Calculations with PET-OMat-S in UPET 0.3.1 give the transverse speeds of sound of the 16 crystals of four elements listed in the table below. The mean atomic mass needs no calculation of this kind, since the formula determines it.

| crystal | structure | transverse speed of sound (km/s) | mean atomic mass (u) |
|---|---|---|---|
| ScAl3Ga2N6 | Cm | 4.664 | 29.12 |
| GaBPN | Pmn2_1 | 5.169 | 31.38 |
| Li2TaCo3O8 | R-3m | 3.236 | 35.69 |
| Sc6InSnC2 | Fm-3m | 4.155 | 52.73 |
| Hf2TiVN4 | I4/mmm | 3.621 | 63.98 |
| Al6CoPtRh4 | P4/mmm | 2.915 | 68.96 |
| AlGaSbAs | R3m | 2.622 | 73.35 |
| CoPtSiGe | Pm | 2.610 | 88.68 |
| ZrTaSiGe | Pmm2 | 2.152 | 93.22 |
| InTlCu2Se4 | P222_1 | 1.777 | 95.27 |
| Cd4TeSe2S | Pmm2 | 1.713 | 95.91 |
| MgTiTlAg | F-43m | 1.711 | 96.11 |
| GaTlSeS | P4/mmm | 1.389 | 96.28 |
| Mg3Zn2Cd3Te8 | Pm | 1.710 | 97.61 |
| Hf2VMn4W | R-3m | 2.516 | 101.44 |
| ZrNiPt2Ge4 | Pm | 1.528 | 103.82 |

As a broad tendency, the crystals with the higher mean atomic mass are those with the lower transverse speed of sound, but the tendency admits exceptions. One departure from the rule is found in Hf2VMn4W, whose mean atomic mass of 101.44 u is higher than the 95.91 u of Cd4TeSe2S, while its transverse speed of sound of 2.516 km/s is higher than the 1.713 km/s of Cd4TeSe2S.